# Computed Poisson's ratio, mean nearest-neighbour distance, longitudinal speed of sound and transverse speed of sound for crystals of space group Pmmm

Below are calculated values for 16 crystals of space group Pmmm. The table gives the Poisson's ratio, mean nearest-neighbour distance, longitudinal speed of sound and transverse speed of sound, computed with PET-OMat-S in UPET 0.3.1.

| crystal | Poisson's ratio | mean nearest-neighbour distance (Å) | longitudinal speed of sound (km/s) | transverse speed of sound (km/s) |
|---|---|---|---|---|
| Lu2FeCoC2 | 0.30 | 2.02 | 4.89 | 2.60 |
| TiCrCN | 0.24 | 2.09 | 8.33 | 4.86 |
| YSc2GaN4 | 0.26 | 2.23 | 7.74 | 4.44 |
| AlNiCu | 0.31 | 2.41 | 5.59 | 2.92 |
| Co2NiPd | 0.30 | 2.45 | 5.42 | 2.89 |
| FeCoCuPd | 0.32 | 2.55 | 5.15 | 2.64 |
| MnFe3Co2Pt2 | 0.25 | 2.57 | 4.27 | 2.48 |
| Ti3NbSi4 | 0.33 | 2.60 | 6.64 | 3.38 |
| Mn2Al4GaNi | 0.31 | 2.61 | 5.93 | 3.13 |
| NiPtW2 | 0.35 | 2.63 | 4.59 | 2.22 |
| CoNiPdPt | 0.29 | 2.64 | 4.71 | 2.56 |
| NiPtIr2 | 0.31 | 2.64 | 4.82 | 2.55 |
| FeCoNi2Pt4 | 0.24 | 2.64 | 4.42 | 2.60 |
| LiLaCdP2 | 0.26 | 2.65 | 4.38 | 2.48 |
| AlAgPtRh | 0.37 | 2.72 | 4.49 | 2.04 |
| TiTaPtRu | 0.35 | 2.74 | 4.78 | 2.31 |

The mean nearest-neighbour distance and the transverse speed of sound tend to move in opposite directions. A larger mean nearest-neighbour distance usually comes with a lower transverse speed of sound. Ti3NbSi4 and Lu2FeCoC2 break the tendency. With 2.60 Å, Ti3NbSi4 has a larger mean nearest-neighbour distance than Lu2FeCoC2, which has 2.02 Å. Yet the transverse speed of sound of Ti3NbSi4, 3.38 km/s, is higher than that of Lu2FeCoC2, 2.60 km/s. Likewise, FeCoNi2Pt4 and MnFe3Co2Pt2 run against the tendency. For FeCoNi2Pt4, the mean nearest-neighbour distance is 2.64 Å and the transverse speed of sound is 2.60 km/s. For MnFe3Co2Pt2, the values are 2.57 Å and 2.48 km/s. So FeCoNi2Pt4 has the larger mean nearest-neighbour distance but the higher transverse speed of sound. At the top of the range in mean nearest-neighbour distance is TiTaPtRu, with 2.74 Å. At the bottom is Lu2FeCoC2, with 2.02 Å.